Let me start with what is in the table: 8 silver-doped crystals and their gap between filled and empty levels and maximum atomic spin moment, each value from a VASP 6.6.1 calculation with HSE06. Just so it's clear where the structures come from, they had been relaxed with r2SCAN beforehand, not with the method used for these values.

| crystal | crystal structure | defect | gap between filled and empty levels (eV) | max. spin moment of an atom (μB) |
|---|---|---|---|---|
| Ba6Ni5O15 | R32 | Ag-doped, cell of 26 atoms | 1.78 | 1.9 |
| ZnSiO3 | R-3 | Ag-doped, cell of 40 atoms | 1.43 | 0.5 |
| GaN | zinc blende | Ag-doped, cell of 32 atoms | 0.00 | 0.4 |
| Si3N4 | P6_3/m | Ag-doped, cell of 42 atoms | 0.87 | 0.7 |
| ZnSnO3 | R3c | Ag-doped, cell of 40 atoms | 1.32 | 0.5 |
| Mg3MoN4 | Pmn2_1 | Ag-doped, cell of 32 atoms | 0.98 | 0.3 |
| MgZnSe2 | I-42d | Ag-doped, cell of 32 atoms | 0.00 | 0.1 |
| PtS | P4_2/mmc | Ag-doped, cell of 32 atoms | 0.32 | 0.2 |

If we look down the maximum atomic spin moment column, Ag-doped Ba6Ni5O15 has the largest maximum atomic spin moment, 1.9 μB, while Ag-doped MgZnSe2 has the smallest maximum atomic spin moment, 0.1 μB. As a rough rule in this table, a larger gap between filled and empty levels goes along with a larger maximum atomic spin moment, with some exceptions. Not every pair fits. With 1.43 eV, Ag-doped ZnSiO3 has a larger gap between filled and empty levels than Ag-doped Si3N4 (0.87 eV), and still its maximum atomic spin moment of 0.5 μB is smaller than that of Ag-doped Si3N4, 0.7 μB.